**Worked example: mean nearest-neighbour distance, elastic constant C12, elastic constant C44 and shear modulus of crystals of space group P-6m2**

We start from 18 crystals of space group P-6m2. For each of them the table gives the mean nearest-neighbour distance, elastic constant C12, elastic constant C44 and shear modulus, calculated at the PBEsol level with the unnamed code.

| crystal | mean nearest-neighbour distance (Å) | C12 (GPa) | C44 (GPa) | shear modulus (GPa) |
|---|---|---|---|---|
| V2W3N5 | 2.12 | 178.4 | 194.38 | 237.07 |
| VMo3N4 | 2.12 | 186.0 | 167.51 | 213.21 |
| VW2N3 | 2.13 | 182.4 | 173.44 | 219.60 |
| WMo2C3 | 2.18 | 235.6 | 289.93 | 267.76 |
| TiTaCN | 2.18 | 174.8 | 48.39 | 119.42 |
| TaW2CN2 | 2.19 | 211.0 | 226.59 | 252.01 |
| Ta2W3C5 | 2.20 | 229.8 | 216.84 | 230.73 |
| Ta3W2N5 | 2.20 | 196.4 | 157.86 | 200.00 |
| NbVRuC | 2.22 | 202.0 | 45.67 | 78.96 |
| Zr3HfN4 | 2.27 | 147.8 | 132.31 | 164.66 |
| Mo2GeC | 2.30 | 169.8 | 202.12 | 152.14 |
| InNi6Sn | 2.52 | 138.1 | 61.25 | 71.07 |
| TiAl2Cu | 2.63 | 71.1 | 92.05 | 73.78 |
| Au2PdPt | 2.79 | 174.0 | 30.09 | 52.60 |
| Sr2NiCuSb2 | 2.80 | 58.2 | 31.13 | 32.32 |
| K2ZnHgAs2 | 2.87 | 40.1 | 12.90 | 19.33 |
| RbGe2AsBr2 | 2.95 | 26.1 | 23.88 | 16.60 |
| BaAs | 2.96 | 41.2 | 16.93 | 16.53 |

- Compare TaW2CN2 and NbVRuC. The mean nearest-neighbour distance hardly differs (2.19 Å against 2.22 Å), while the shear modulus differs clearly (252.01 GPa against 78.96 GPa).
- In most cases, the crystal with the larger mean nearest-neighbour distance has the lower shear modulus.
- A counterexample is found in TaW2CN2 and VMo3N4: 2.19 Å against 2.12 Å in mean nearest-neighbour distance, so TaW2CN2 has the larger mean nearest-neighbour distance, but 252.01 GPa against 213.21 GPa in shear modulus, so its shear modulus is higher.
- Ta2W3C5 and TiTaCN likewise do not follow the pattern, because Ta2W3C5 combines the larger mean nearest-neighbour distance (2.20 Å versus 2.18 Å) with a shear modulus that is higher (230.73 GPa versus 119.42 GPa).